Calculated mean nearest-neighbour distance, formation energy and density of crystals of space group Pmmm that contain nickel

In the table that follows, each of 15 crystals of space group Pmmm that contain nickel is listed with its mean nearest-neighbour distance, formation energy and density, as calculated in UPET 0.3.1 with PET-OMat-S.

| crystal | mean nearest-neighbour distance (Å) | formation energy (eV/atom) | density (g/cm³) |
|---|---|---|---|
| Co2NiRuSi8 | 2.3379 | -0.3906 | 5.117 |
| AlNiCu | 2.4059 | -0.1647 | 5.743 |
| Fe2Co3Ni3 | 2.4788 | -0.0461 | 8.769 |
| MnFe2Co4Ni5 | 2.4803 | -0.0406 | 8.711 |
| FeNi3 | 2.4855 | -0.0515 | 8.759 |
| Ni3Pd | 2.4882 | 0.0304 | 9.767 |
| Ni3Pt | 2.5014 | -0.0456 | 12.696 |
| Mn2CoNi5 | 2.5028 | -0.0880 | 8.547 |
| NiPtRu2 | 2.5455 | 0.1108 | 13.949 |
| Zn2NiCu | 2.5549 | -0.1700 | 8.424 |
| MnCoNi3Pt3 | 2.5890 | -0.1737 | 13.947 |
| MgMn2Al4Ni | 2.6114 | -0.2288 | 4.436 |
| Fe2Ni3Au3 | 2.6260 | 0.1013 | 13.121 |
| Ni2PdPt | 2.6271 | -0.0447 | 13.121 |
| CoNiPdPt | 2.6373 | -0.0241 | 13.083 |

If we order the crystals by formation energy, the density mostly increases along the list, so a higher formation energy tends to come with a higher density. MnFe2Co4Ni5 and MnCoNi3Pt3 go against this tendency. MnFe2Co4Ni5 has the higher formation energy (-0.0406 eV/atom against -0.1737 eV/atom), yet its density is lower: 8.711 g/cm³ against 13.947 g/cm³. The formation energy ranges from -0.3906 eV/atom for Co2NiRuSi8 up to 0.1108 eV/atom for NiPtRu2.